Work function and layer spacing, sheets that contain tellurium

Work function and layer spacing of 20 sheets that contain tellurium, from rVV10 calculations in the unnamed plane-wave code.

```
crystal         form  work function (eV)  layer spacing (Å)
Ta5Te2      2 layers               4.031             12.719
ReWTeS3     2 layers               4.059              6.310
Si2Te       2 layers               4.113             10.152
Ti2Te2C     3 layers               4.673              6.647
MnFeP2Te6   2 layers               4.677              6.326
VNi3Te8     2 layers               4.789              5.740
Zr2TiWTe8   2 layers               4.878              6.781
Hf2Te3S     2 layers               4.911              6.979
Hf3TiTe8    2 layers               4.972              6.953
Zr2TiTe6    2 layers               5.043              6.762
Zr3TiTe8    3 layers               5.053              6.957
SiSnTe      2 layers               5.070             10.879
Zr2Te3Se    3 layers               5.098              6.707
NbWTe4      2 layers               5.099              7.019
ZrHfTe2Se2  2 layers               5.105              6.585
TaSnTe4     2 layers               5.183              6.589
VCr2Te4Se2  2 layers               5.185              6.404
Ge2Te3      4 layers               5.206              7.039
CrTe2       3 layers               5.323              6.257
HfSnTe2Se2  2 layers               5.583              6.643
```

Work function is largest for HfSnTe2Se2 (5.583 eV) and smallest for Ta5Te2 (4.031 eV). In this table, layer spacing does not follow work function in any clear way. Work function hardly separates Ta5Te2 and ReWTeS3 (4.031 eV, 4.059 eV), but layer spacing does (12.719 Å, 6.310 Å).